This entry covers 14 crystals that contain magnesium. Their band gap, volume per atom and Fermi velocity were calculated with r2SCAN, using GPAW. The mean atomic mass is not a calculated result. It follows from the formula.

```json
[
  {"crystal": "SrMg", "structure": "CsCl type", "band gap (eV)": 0.00, "volume per atom (Å³)": 37.054, "mean atomic mass (u)": 55.96, "mean Fermi velocity (×10⁵ m/s)": 5.267},
  {"crystal": "BaMg2Pb", "structure": "P4/mmm", "band gap (eV)": 0.00, "volume per atom (Å³)": 32.474, "mean atomic mass (u)": 98.28, "mean Fermi velocity (×10⁵ m/s)": 5.527},
  {"crystal": "KMg2Ga", "structure": "F-43m", "band gap (eV)": 0.00, "volume per atom (Å³)": 25.852, "mean atomic mass (u)": 39.36, "mean Fermi velocity (×10⁵ m/s)": 6.386},
  {"crystal": "MgZnTe2", "structure": "R-3m", "band gap (eV)": 0.00, "volume per atom (Å³)": 24.974, "mean atomic mass (u)": 86.22, "mean Fermi velocity (×10⁵ m/s)": 4.108},
  {"crystal": "MgGeSb2", "structure": "R-3m", "band gap (eV)": 0.00, "volume per atom (Å³)": 24.910, "mean atomic mass (u)": 85.11, "mean Fermi velocity (×10⁵ m/s)": 7.518},
  {"crystal": "MgNiPI", "structure": "Pmm2", "band gap (eV)": 0.00, "volume per atom (Å³)": 24.471, "mean atomic mass (u)": 60.22, "mean Fermi velocity (×10⁵ m/s)": 3.196},
  {"crystal": "LiMgCd", "structure": "half-Heusler", "band gap (eV)": 0.00, "volume per atom (Å³)": 22.420, "mean atomic mass (u)": 47.88, "mean Fermi velocity (×10⁵ m/s)": 9.656},
  {"crystal": "MgCuBi", "structure": "half-Heusler", "band gap (eV)": 0.00, "volume per atom (Å³)": 21.456, "mean atomic mass (u)": 98.94, "mean Fermi velocity (×10⁵ m/s)": 7.631},
  {"crystal": "LiMgAl", "structure": "half-Heusler", "band gap (eV)": 0.00, "volume per atom (Å³)": 20.751, "mean atomic mass (u)": 19.41, "mean Fermi velocity (×10⁵ m/s)": 9.577},
  {"crystal": "Mg2MnIn", "structure": "Heusler", "band gap (eV)": 0.00, "volume per atom (Å³)": 20.248, "mean atomic mass (u)": 54.59, "mean Fermi velocity (×10⁵ m/s)": 7.781},
  {"crystal": "LiMgHgPd", "structure": "F-43m", "band gap (eV)": 0.00, "volume per atom (Å³)": 16.969, "mean atomic mass (u)": 84.56, "mean Fermi velocity (×10⁵ m/s)": 10.046},
  {"crystal": "LiMgCdPd", "structure": "F-43m", "band gap (eV)": 0.00, "volume per atom (Å³)": 16.832, "mean atomic mass (u)": 62.52, "mean Fermi velocity (×10⁵ m/s)": 9.954},
  {"crystal": "MgPt", "structure": "R-3m", "band gap (eV)": 0.00, "volume per atom (Å³)": 16.163, "mean atomic mass (u)": 109.69, "mean Fermi velocity (×10⁵ m/s)": 8.691},
  {"crystal": "MgNi2Sn", "structure": "Heusler", "band gap (eV)": 0.00, "volume per atom (Å³)": 14.264, "mean atomic mass (u)": 65.10, "mean Fermi velocity (×10⁵ m/s)": 6.626}
]
```

Of all entries, SrMg shows the largest volume per atom (37.054 Å³). The smallest volume per atom belongs to MgNi2Sn (14.264 Å³). Sorting by Fermi velocity roughly sorts by volume per atom in the opposite direction. The match is not exact. Compare LiMgCd with MgNi2Sn. The Fermi velocity of LiMgCd is higher, at 9.656 ×10⁵ m/s versus 6.626 ×10⁵ m/s. Its volume per atom, at 22.420 Å³ versus 14.264 Å³, is larger all the same.